Results for crystals that contain silver: volume per atom and formation energy

The table below lists the volume per atom and formation energy of 8 crystals that contain silver. I calculated all values with PBEsol in the unnamed plane-wave code.

| crystal | structure | volume per atom (Å³) | formation energy (eV/atom) |
|---|---|---|---|
| Zn2AlAgS4 | I-42m | 19.94 | −0.7904 |
| CdAg5Ge2 | Pmm2 | 17.29 | 0.0546 |
| Cs2InAgBr3Cl3 | Cmmm | 30.92 | −1.3311 |
| CuAgCl2 | R-3m | 17.74 | −0.3418 |
| CuAgPdSn | Pm | 15.86 | −0.1832 |
| CuAg5Sn2 | Pm | 17.49 | −0.0160 |
| Cu3AgBr4 | P-43m | 23.40 | −0.3247 |
| Al8NiAg7 | Pm-3m | 15.52 | −0.0677 |

Among these crystals, the formation energy of CdAg5Ge2 is highest, at 0.0546 eV/atom, while that of Cs2InAgBr3Cl3 is lowest, at −1.3311 eV/atom. The formation energy and the volume per atom tend to move in opposite directions: where the formation energy is higher, the volume per atom is mostly smaller. The tendency does not hold for CdAg5Ge2 and Al8NiAg7: although the formation energy of CdAg5Ge2 (0.0546 eV/atom) is higher than that of Al8NiAg7 (−0.0677 eV/atom), the volume per atom of CdAg5Ge2 (17.29 Å³) is larger than that of Al8NiAg7 (15.52 Å³). Comparing CuAg5Sn2 with CuAgPdSn gives another exception: although CuAg5Sn2 has the higher formation energy, −0.0160 eV/atom against −0.1832 eV/atom, its volume per atom (17.49 Å³) is larger than that of CuAgPdSn (15.86 Å³).

Whether all of these crystals can be made is not something these calculations show, and some exist only on paper.